### Table of maximum atomic spin moments for crystals that contain hafnium

For 9 crystals that contain hafnium we computed the maximum atomic spin moments at the LAK level in VASP 6.6.1. The results are given in the following table. Before these calculations, all structures were relaxed with PBE. Unlike the other columns, the mean atomic mass is simply worked out from the formula.

| crystal | structure | mean atomic mass (u) | max. spin moment of an atom (μB) |
|---|---|---|---|
| Hf3NbFe8 | P3m1 | 89.6 | 2.629 |
| HfTiCrN3 | P3m1 | 53.4 | 2.503 |
| HfTiVN3 | C2/c | 53.2 | 1.901 |
| HfTiVN3 | Imm2 | 53.2 | 1.881 |
| HfRuPb2O6 | C2/m | 79.0 | 1.427 |
| HfV2WSi4 | Pm | 72.1 | 1.205 |
| HfVO4 | P-4m2 | 48.9 | 1.101 |
| HfVO4 | I-4m2 | 48.9 | 1.100 |
| HfTi2NbO8 | P-4m2 | 41.3 | 0.424 |

On the whole, the mean atomic mass goes up with the maximum atomic spin moment: where the maximum atomic spin moment is larger, the mean atomic mass is mostly higher too. The trend does not hold for HfTiVN3 (C2/c) and HfV2WSi4. The maximum atomic spin moment is 1.901 μB for HfTiVN3 (C2/c) and 1.205 μB for HfV2WSi4, while the mean atomic mass is 53.2 u for HfTiVN3 (C2/c), which is lower than the 72.1 u of HfV2WSi4.

HfTiCrN3 is another exception: its maximum atomic spin moment is larger than that of HfRuPb2O6 (2.503 μB against 1.427 μB), yet its mean atomic mass is lower (53.4 u against 79.0 u). If we take only the 4 crystals that contain oxygen, the mean maximum atomic spin moment is 1.013 μB. For the rest it is 2.024 μB.